Crystals that contain lanthanum and their Debye temperature, elastic constant C12 and elastic constant C33

We consider 7 crystals that contain lanthanum. Their Debye temperature, elastic constant C12 and elastic constant C33 were calculated with UPET at the PET-OMat-S level and are listed below.

```
crystal             elastic Debye temperature (K)  C12 (GPa)  C33 (GPa)
LaAlFe2O6 (R3)                                516        123        236
LaPd2Si (R-3m)                                199         86        112
NaLaSn2S6 (P4/mmm)                            236         55         99
La2TeS2 (P-3m1)                               220         49         79
NaLaPI (P4/mmm)                               246         42         63
LaNdBi2 (R-3m)                                170         27         65
NaLi2LaSb2 (P-3m1)                            283         17         64
```

As the elastic constant C12 increases, the elastic constant C33 mostly increases too. Compare NaLaPI with LaNdBi2. The elastic constant C12 is higher for NaLaPI (42 GPa, against 27 GPa), while the elastic constant C33 of NaLaPI is lower (63 GPa, against 65 GPa). The highest elastic constant C33 is found for LaAlFe2O6 and the lowest for NaLaPI. Calculations of this kind do not show whether all of these crystals can be made, and some of them exist only on paper.